## Computed density of states near the Fermi level, change in volume per atom and distance to the site's neighbours of point defects in crystals that contain titanium

Using VASP at the r2SCAN level, we obtain the density of states near the Fermi level, change in volume per atom and distance to the site's neighbours of 9 point defects in crystals that contain titanium, listed in the table.

| crystal | crystal structure | defect | DOS within 0.4 eV of the Fermi level (states/eV per atom) | change in volume (%) | mean distance to neighbours (Å) |
|---|---|---|---|---|---|
| ZrTiC2 | R-3m | 14.3% W | 0.18 | -0.321 | 2.194 |
| TiTaSi2Ge2 | C2 | 12.5% In | 0.29 | 2.716 | 2.833 |
| Ti2Ta2NbC5 | R3m | 25% W | 0.32 | 0.119 | 2.188 |
| TiMoC2 | R-3m | Nb-doped, cell of 28 atoms | 0.33 | 0.748 | 2.192 |
| ZrTiSi2 | Pmn2_1 | 25% Ta | 0.36 | 0.056 | 2.662 |
| Ti7C2N5 | C2/m | 10% P | 0.38 | 4.276 | 2.317 |
| Ti2NbN3 | Pmmm | 8.33% C | 0.42 | 0.498 | 2.116 |
| TiWGe2 | Pmm2 | 12.5% Ga | 0.44 | -0.115 | 2.817 |
| Ti2Rh | I4/mmm | 10% Nb | 0.56 | 1.003 | 2.912 |

Ti7C2N5 with 10% P gives the largest change in volume per atom, 4.276 %. At the other end, ZrTiC2 with 14.3% W gives -0.321 %. In this table the change in volume per atom and the distance to the site's neighbours show no clear relation.